The following table holds 8 crystals that contain barium together with their mean nearest-neighbour distance, bulk modulus, linear thermal expansion coefficient at 300 K and band gap, all calculated by me with LDA in Quantum ESPRESSO 7.5.

| crystal | structure | mean nearest-neighbour distance (Å) | bulk modulus (GPa) | linear thermal expansion at 300 K (×10⁻⁶/K) | band gap (eV) |
|---|---|---|---|---|---|
| BaF2 | fluorite | 2.6307 | 72 | 15 | 6.67 |
| BaCl2 | fluorite | 3.0920 | 39 | 18 | 5.34 |
| BaZrO3 | I4/mcm | 2.2268 | 170 | 8 | 3.26 |
| BaSr3O4 | Pm-3m | 2.5920 | 98 | 12 | 2.16 |
| BaS | rock salt | 3.1427 | 51 | 12 | 1.88 |
| BaO | rock salt | 2.7293 | 86 | 13 | 1.76 |
| BaSe | rock salt | 3.2464 | 44 | 13 | 1.70 |
| Ba2TeSe | P4/mmm | 3.3487 | 39 | 14 | 1.43 |

The linear thermal expansion coefficient at 300 K and the bulk modulus tend to move in opposite directions: where the linear thermal expansion coefficient at 300 K is larger, the bulk modulus is mostly lower. The tendency does not hold for BaF2 and BaSe: although the linear thermal expansion coefficient at 300 K of BaF2 (15 ×10⁻⁶/K) is larger than that of BaSe (13 ×10⁻⁶/K), the bulk modulus of BaF2 (72 GPa) is higher than that of BaSe (44 GPa). I find no steady trend in the linear thermal expansion coefficient at 300 K as one element is replaced by the next heavier one in its group: BaO 13 ×10⁻⁶/K, BaS 12 ×10⁻⁶/K, BaSe 13 ×10⁻⁶/K. Among these crystals, the linear thermal expansion coefficient at 300 K of BaCl2 is largest, at 18 ×10⁻⁶/K, while that of BaZrO3 is smallest, at 8 ×10⁻⁶/K.

Measured band gaps are usually larger than those calculated with LDA.